# Band gap and mean nearest-neighbour distance in a set of crystals that contain silicon

Here are 10 crystals that contain silicon. The columns show band gap and mean nearest-neighbour distance. These are calculated values. The method is r2SCAN, and the program is VASP.

```
crystal,structure,band gap (eV),mean nearest-neighbour distance (Å)
Ta4V6SiGe,P-3m1,0.0,2.592
TiSi2SnO8,Pm,2.0,1.841
SiO2,Ama2,6.4,1.611
Si2SnO6,C2,4.1,1.653
LuScSi2O7,C2,5.3,1.723
Zr2Mo2SiC3,P6_3mc,0.0,2.264
ZrSi4C5,R3m,1.0,1.915
HfTiSi4,F222,0.0,2.583
Hf2SiSnO8,Cmmm,2.6,1.911
TiNiSi,Pnma,0.0,2.385
```

- A larger mean nearest-neighbour distance mostly goes with a smaller band gap. The link is not strict.
- Not every pair fits. LuScSi2O7 has the larger mean nearest-neighbour distance, 1.723 Å compared with 1.653 Å for Si2SnO6. Its band gap, 5.3 eV, is larger than the 4.1 eV of Si2SnO6.
- The mean band gap is 4.1 eV for the 5 crystals that contain oxygen. It is 0.2 eV for the remaining ones.